Calculations with PBE0@PBE in GPAW 26.7.0 gave the minimum direct gaps of 9 crystals that contain fluorine, which are listed in the table. Structure relaxation had been done earlier with PBEsol. No calculation was needed for the mean atomic mass, which followed from the formula.

| crystal | minimum direct gap (eV) | mean atomic mass (u) |
|---|---|---|
| InF3 (R-3c) | 7.1 | 43.0 |
| CsNaF2 (R-3m) | 8.6 | 48.5 |
| CsSbF6 (R-3) | 8.4 | 46.1 |
| AgBiF4 (Pmn2_1) | 4.9 | 65.5 |
| CaLiAlF6 (P312) | 11.1 | 20.9 |
| SnF2 (fluorite) | 5.2 | 52.2 |
| LiBiF6 (R-3) | 5.8 | 41.2 |
| LiAsF6 (R-3) | 8.4 | 24.5 |
| Sn2OF2 (P4_2/nmc) | 3.7 | 58.3 |

In general, the mean atomic mass was lower where the minimum direct gap was larger. Against this, CsNaF2 had a larger minimum direct gap than LiBiF6 (8.6 eV and 5.8 eV), while its mean atomic mass was higher (48.5 u and 41.2 u).